# Minimum direct gap, electron affinity and surface energy of films with (001) faces that contain oxygen

The table lists the minimum direct gap, electron affinity and surface energy of 14 films with (001) faces that contain oxygen, which we calculate with r2SCAN in the unnamed code.

| crystal | crystal structure | film | minimum direct gap (eV) | electron affinity (eV) | surface energy (J/m²) |
|---|---|---|---|---|---|
| Li2HIO(001) | Pnma | 9.7 Å | 4.394 | 1.628 | 0.24 |
| Ag2SeO4(001) | Fddd | 9.4 Å | 1.254 | 5.325 | 0.38 |
| BaMoO4(001) | I4_1/a | 12.6 Å | 4.389 | 2.752 | 0.43 |
| SrMoO4(001) | I4_1/a | 6.1 Å | 4.267 | 3.026 | 0.51 |
| LaBiO4(001) | C2/c | 4.1 Å | 1.644 | 4.476 | 0.71 |
| Bi2SO2(001) | Pnnm | 5.7 Å | 0.400 | 4.618 | 0.87 |
| Al2O3(001) | C2/m | 5.5 Å | 3.863 | 2.977 | 1.16 |
| HfTiO4(001) | P2/c | 7.7 Å | 2.743 | 3.560 | 1.26 |
| GaBiO3(001) | Pcca | 9.9 Å | 2.195 | 2.420 | 1.38 |
| Al2Ga2GeO8(001) | C2/m | 7.6 Å | 2.015 | 4.979 | 1.44 |
| Mg4Zn3O7(001) | C2/m | 13.4 Å | 2.895 | 3.268 | 1.50 |
| LuGaO3(001) | C2/m | 6.0 Å | 2.554 | 4.067 | 1.55 |
| TaGaO4(001) | P2/c | 9.9 Å | 3.426 | 3.812 | 1.58 |
| SiO2(001) | rutile | 8.1 Å | 3.426 | 3.657 | 2.81 |

Li2HIO(001) has the largest minimum direct gap in the table (4.394 eV), and Bi2SO2(001) has the smallest minimum direct gap (0.400 eV). A larger minimum direct gap largely goes together with a smaller electron affinity, though not for every pair of crystals. The tendency does not hold for TaGaO4(001) and GaBiO3(001). With a minimum direct gap of 3.426 eV, TaGaO4(001) exceeds GaBiO3(001) (2.195 eV) in this respect, but its electron affinity of 3.812 eV is larger than that of GaBiO3(001), which is 2.420 eV. Separating the 3 crystals that contain bismuth from the rest gives mean values of minimum direct gap of 1.413 eV and 3.202 eV, respectively.